Crystals that contain arsenic and their calculated densities of states near the Fermi level

Listed below are the calculated densities of states near the Fermi level of 9 crystals that contain arsenic. The calculations were done with rev-vdW-DF2 in VASP 6.6.1. The crystal structures used here had been relaxed beforehand with PBEsol. The column with the mean atomic mass contains no calculated values. These follow from the formula of each crystal.

```
crystal	mean atomic mass (u)	DOS within 0.2 eV of the Fermi level (states/eV per atom)
Cr2Cu2AsP (P4mm)	56.2	0.488
Ga2AsCl (Pmn2_1)	62.5	0.054
ZrZn4Bi2As2 (P4/mmm)	102.3	0.406
MnAs (Pnma)	64.9	0.557
SrMn2As2 (P-3m1)	69.5	0.740
Cr3MoAs4 (P2/m)	69.0	0.742
ZrZn4Sb2As2 (P4/mmm)	82.9	0.294
MoAs (NiAs type)	85.4	0.508
ZrZn4As2P2 (P4/mmm)	62.7	0.180
```

The highest density of states near the Fermi level in the table belongs to Cr3MoAs4, with 0.742 states/eV per atom, and the lowest density of states near the Fermi level to Ga2AsCl, with 0.054 states/eV per atom. The density of states near the Fermi level does not follow the mean atomic mass in any obvious way here. If the table is split into the 3 crystals that contain zirconium and the others, the mean density of states near the Fermi level is 0.293 states/eV per atom for the first group and 0.515 states/eV per atom for the second.